Below are 11 crystals of space group Cmmm. The volume per atom, formation energy and density shown for them are PBEsol results from VASP. The mean atomic mass is the exception among the columns. It follows from the formula alone.

```
crystal     mean atomic mass (u)  volume per atom (Å³)  formation energy (eV/atom)  density (g/cm³)
MnMoO4                      35.8                  9.97                      −1.929             5.97
HfTa3O8                     70.8                 10.25                      −2.717            11.47
Ca3ZrSn2O9                  39.5                 13.33                      −2.556             4.92
VRe3                       152.4                 14.21                       0.028            17.80
VW3                        150.6                 15.06                      −0.054            16.60
AlW                        105.4                 15.09                       0.017            11.60
Nb2VW3                     131.4                 15.74                      −0.057            13.86
YNiGe3                      73.1                 17.53                      −0.658             6.93
VGaS4                       41.5                 18.30                      −0.519             3.76
Na3SbTe4                    87.6                 29.81                      −0.457             4.88
SrY                         88.3                 38.14                       0.253             3.84
```

Now compare the mean atomic mass with the formation energy. Crystals whose mean atomic mass is higher mostly have a higher formation energy too. This is a tendency, not a strict rule. Not every pair follows this. For VW3, the mean atomic mass is 150.6 u, above the 88.3 u of SrY. But the formation energy of VW3 is −0.054 eV/atom, which is lower than the 0.253 eV/atom of SrY. SrY has the highest formation energy here, 0.253 eV/atom. HfTa3O8 has the lowest, −2.717 eV/atom.